Minimum direct gap and ionisation energy of films with (010) faces that contain germanium, as calculated

Let's start with the table. It holds the minimum direct gap and ionisation energy of 12 films with (010) faces that contain germanium, all computed with HSE06@PBE in GPAW. Before any of this, the structures had already been relaxed with PBEsol.

```
crystal          crystal structure                              film  minimum direct gap (eV)  ionisation energy (eV)
Ge4SnTe5(010)                   Cm                             8.4 Å                     0.90                   4.640
Ge2SnTe2Se(010)                 Cm                             4.2 Å                     1.04                   4.684
Si3GeSn2(010)                 Imm2                   8.3 Å, H-capped                     1.32                   4.725
Si4GeSn(010)                  Imm2                   8.0 Å, H-capped                     1.52                   4.822
Si3Ge(010)                    Imm2                   6.4 Å, H-capped                     1.74                   4.978
MgGeAs2(010)                Pna2_1                             4.2 Å                     1.95                   5.803
Si2GeN4(010)                P2_1/m                             6.0 Å                     2.96                   7.054
Si3GeF(010)                      –  13 Å, H-capped, F at the surface                     1.19                   7.166
Ge2N2O(010)                     Cc                             8.1 Å                     3.16                   7.481
Li2ZnGeO4(010)                C2/m                             5.8 Å                     4.50                   7.677
Al2SiGeO7(010)                  Cm                             7.9 Å                     4.81                   8.771
Si3GeO8(010)                  Immm                             9.0 Å                     5.01                   9.137
```

If you sort by minimum direct gap, the ionisation energy tends to climb along with it. It is a tendency, not a strict rule. Not every pair fits. For Si3Ge(010) the minimum direct gap is 1.74 eV and for Si3GeF(010) it is 1.19 eV, so Si3Ge(010) is ahead there. Its ionisation energy, however, is lower: 4.978 eV for Si3Ge(010), 7.166 eV for Si3GeF(010).

Averaged over the 4 crystals that contain oxygen, the ionisation energy is 8.267 eV. Over the remaining crystals it is 5.484 eV. Of all the crystals here, Si3GeO8(010) has the highest ionisation energy, at 9.137 eV, and Ge4SnTe5(010) has the lowest, at 4.640 eV.